The table lists the density, Fermi velocity and mean nearest-neighbour distance of 6 crystals that contain strontium. All values were calculated with r2SCAN+D3(BJ) in GPAW 26.7.0.

| crystal | structure | density (g/cm³) | mean Fermi velocity (×10⁵ m/s) | mean nearest-neighbour distance (Å) |
|---|---|---|---|---|
| SrMg | CsCl type | 2.567 | 5.2 | 3.61 |
| SrTl | CsCl type | 7.396 | 8.8 | 3.49 |
| SrIn | CsCl type | 5.161 | 8.5 | 3.48 |
| SrCd | CsCl type | 5.177 | 6.4 | 3.47 |
| SrHg | CsCl type | 7.767 | 6.9 | 3.42 |
| Sr2N | R-3m | 3.576 | 5.1 | 2.60 |

There is a tendency for Fermi velocity and density to move in the same direction. Crystals with a higher Fermi velocity mostly show a higher density. Compare SrMg with Sr2N. The Fermi velocity is 5.2 ×10⁵ m/s for SrMg and 5.1 ×10⁵ m/s for Sr2N. The density, however, is 2.567 g/cm³ for SrMg and 3.576 g/cm³ for Sr2N, so that of SrMg is lower. Of all crystals listed, SrTl has the highest Fermi velocity (8.8 ×10⁵ m/s). Sr2N has the lowest Fermi velocity (5.1 ×10⁵ m/s).